### Calculated band gaps for crystals that contain oxygen

We calculated the band gaps of 9 crystals that contain oxygen with r2SCAN, using Quantum ESPRESSO 7.5. The results are collected in the table. Structure relaxation had been done in advance, with PBE. We did not compute the mean atomic mass. It was obtained from the chemical formula.

```
crystal           structure  band gap (eV)  mean atomic mass (u)
LaScAl2O6               R32          4.357                  33.4
NaCoO2                 R-3m          1.308                  28.5
ScNbO4                P-4m2          2.304                  33.6
BeO                wurtzite          8.190                  12.5
HfTiO4                I-4m2          2.733                  48.4
Zn5CuO6                P3m1          0.000                  40.5
ScNbO4                 P2_1          3.135                  33.6
NaNbO3     cubic perovskite          2.049                  32.8
TaNbAg2O6                R3          2.342                  58.6
```

The band gap ranged from 0.000 eV for Zn5CuO6 to 8.190 eV for BeO. The band gap did not follow the mean atomic mass in any clear way here.